### Computed density of states near the Fermi level and density of crystals of space group I4mm

The density of states near the Fermi level and density given here for 18 crystals of space group I4mm were obtained by calculation, using r2SCAN as implemented in the unnamed plane-wave code. The mean atomic mass in the table is not a result of the calculations. It follows directly from the chemical formula.

```
crystal,mean atomic mass (u),DOS within 0.2 eV of the Fermi level (states/eV per atom),density (g/cm³)
Al3NiRu,48,0.30,6.126
GaBiTeO2,88,0.19,8.287
SrTaZnO4,57,0.32,6.737
ZrTaCu,112,0.86,10.706
Fe2CoPd2,77,0.58,9.639
HfTiSnN3,65,0.34,9.152
VSiGe,51,0.40,6.216
Al6CuIrMo,57,0.38,5.571
NbMo2CN2,54,0.53,8.326
ZrHfAlN3,56,0.18,8.612
BaGa3Pt,108,0.45,8.237
SrEuCuO4,52,0.92,6.915
SrZnRuO4,45,0.46,6.008
SrCuGe3,74,0.21,6.145
TiPbTeO2,83,0.28,7.734
LaRhGe3,92,0.31,7.691
Al6CoCuMo,42,0.44,4.311
BaCuSn3,111,0.24,6.870
```

Of all crystals in the table, SrEuCuO4 has the highest density of states near the Fermi level (0.92 states/eV per atom) and ZrHfAlN3 the lowest (0.18 states/eV per atom). There is no clear connection between the mean atomic mass and the density of states near the Fermi level among these crystals. ZrTaCu and BaCuSn3 have nearly the same mean atomic mass (112 u and 111 u), but clearly different values of the density of states near the Fermi level: 0.86 states/eV per atom and 0.24 states/eV per atom.